Results for crystals that contain sodium: mean nearest-neighbour distance, band gap and effective hole mass

The mean nearest-neighbour distance, band gap and effective hole mass given here for 10 crystals that contain sodium were obtained by calculation, with r2SCAN as the method and the unnamed code as the code.

| crystal | structure | mean nearest-neighbour distance (Å) | band gap (eV) | hole mass (mₑ) |
|---|---|---|---|---|
| NaLi3Cu4O4 | Imm2 | 1.8919 | 1.6 | 4.4 |
| Na3P | ReO3 type | 2.7426 | 0.6 | 1.5 |
| NaLiCu2S2 | Immm | 2.2806 | 1.9 | 1.2 |
| NaLiCu2Se2 | Immm | 2.4078 | 1.2 | 1.0 |
| K2Na2H4Se3S | Cm | 1.9117 | 3.1 | 0.9 |
| Na3PSe2S2 | Fmm2 | 2.3904 | 2.0 | 0.8 |
| NaSb | P2_1/c | 3.0483 | 0.7 | 0.7 |
| NaCuTe | P4/nmm | 2.8524 | 1.2 | 0.4 |
| Na3Sb | P6_3/mmc | 3.1169 | 1.0 | 0.3 |
| Na4Zn4AsP3 | P-43m | 2.6441 | 0.9 | 0.2 |

The two properties tend to move in opposite directions: where the band gap is larger, the mean nearest-neighbour distance is usually smaller. The tendency does not hold for Na3Sb and Na3P. Here the crystal with the larger band gap is Na3Sb (1.0 eV against 0.6 eV), but the mean nearest-neighbour distance of Na3Sb (3.1169 Å) is larger than that of Na3P (2.7426 Å). The tendency is broken by Na3PSe2S2 and NaLi3Cu4O4 as well, since Na3PSe2S2 has the larger band gap (2.0 eV against 1.6 eV) while its mean nearest-neighbour distance, 2.3904 Å, is larger than the 1.8919 Å of NaLi3Cu4O4.